## Effective electron mass and band gap in crystals that contain platinum from calculations

For 6 crystals that contain platinum, the effective electron mass and band gap were calculated with r2SCAN. The calculations were done in VASP. The table shows the results. Before these calculations, all structures were relaxed with rev-vdW-DF2. The mean atomic mass is not a calculated result. It follows directly from the chemical formula. Calculations of this kind do not show whether all of these crystals can be made. Some of them exist only on paper.

| crystal | structure | electron mass (mₑ) | band gap (eV) | mean atomic mass (u) |
|---|---|---|---|---|
| HfPtS4 | P2/m | 0.45 | 0.9 | 84 |
| ZrPtS4 | P2/m | 0.43 | 0.8 | 69 |
| PtSn2Se5S | Cm | 0.50 | 0.7 | 95 |
| PtSnP2Se6 | C2 | 0.56 | 0.7 | 85 |
| HfPtSe2S2 | Pm | 0.51 | 0.7 | 99 |
| Pd2Pt2TeSe6S | P1 | 0.42 | 0.3 | 103 |

Crystals with a higher mean atomic mass tend to have a smaller band gap. This is a general trend and not a strict rule. The trend does not hold for HfPtS4 and ZrPtS4. HfPtS4 has a mean atomic mass of 84 u, while ZrPtS4 has 69 u. However, HfPtS4 has a band gap of 0.9 eV, which is larger than the 0.8 eV of ZrPtS4. Of all crystals in the table, HfPtS4 has the largest band gap, at 0.9 eV. Pd2Pt2TeSe6S has the smallest band gap, at 0.3 eV.